## Calculated band gap and ionisation energy of films with (11-20) faces

This table lists the band gap and ionisation energy of 8 films with (11-20) faces. All values were calculated with HSE06@PBE in GPAW. All crystal structures were first relaxed with LDA, and the calculations were then done on those structures.

```
crystal           crystal structure    film  band gap (eV)  ionisation energy (eV)
Ga3AsP2(11-20)                 P3m1   7.7 Å           1.71                   5.584
SrHfN2(11-20)                  R-3m   6.6 Å           1.90                   3.366
RbLiO(11-20)               P6_3/mmc   5.1 Å           2.55                   3.870
Al2CO(11-20)                  P-6m2   5.1 Å           2.74                   5.379
Li2NbBiO6(11-20)                R-3   5.1 Å           2.81                   7.950
CsICl2(11-20)                  R-3m  15.0 Å           3.20                   6.391
Zn2TeSe(11-20)                 P3m1   4.1 Å           3.69                   6.344
MgCdS2(11-20)                  P3m1   4.0 Å           3.98                   7.136
```

- The band gap ranges from 1.71 eV for Ga3AsP2(11-20) to 3.98 eV for MgCdS2(11-20).
- As a rule, the ionisation energy is higher where the band gap is larger. This is a tendency, not a strict law.
- RbLiO(11-20) and Ga3AsP2(11-20) are an example where the tendency fails: the band gap of RbLiO(11-20) is larger (2.55 eV against 1.71 eV), and still its ionisation energy, 3.870 eV, is lower than the 5.584 eV found for Ga3AsP2(11-20).